Below are 8 films with (110) faces that contain tellurium with their density of states near the Fermi level and work function, each calculated with PBE using VASP 6.6.1.

| crystal | crystal structure | film | DOS within 0.2 eV of the Fermi level (states/eV per atom) | work function (eV) |
|---|---|---|---|---|
| Sc3TeSe2(110) | – | 12 Å, Te at the surface | 0.6 | 3.507 |
| InTe(110) | rock salt | 20.0 Å | 0.5 | 4.328 |
| HfWTe8(110) | P422 | 9.3 Å | 0.5 | 3.968 |
| HfReTe2S2(110) | Imm2 | 15.8 Å | 0.3 | 4.681 |
| ReMoTe2S2(110) | Imm2 | 15.3 Å | 0.3 | 4.631 |
| LiGaCuPTe(110) | – | 10 Å, Cu at the surface | 0.3 | 4.944 |
| Li2GaPTe(110) | – | 10 Å, Li at the surface | 0.2 | 4.581 |
| CdTe(110) | rock salt | 8.6 Å | 0.2 | 4.827 |

Density of states near the Fermi level and work function mostly move in opposite directions here. LiGaCuPTe(110) runs against this: its density of states near the Fermi level is higher than that of Li2GaPTe(110) (0.3 states/eV per atom against 0.2 states/eV per atom), but its work function is larger (4.944 eV against 4.581 eV). LiGaCuPTe(110) has the largest work function in the table (4.944 eV), and Sc3TeSe2(110) has the smallest (3.507 eV).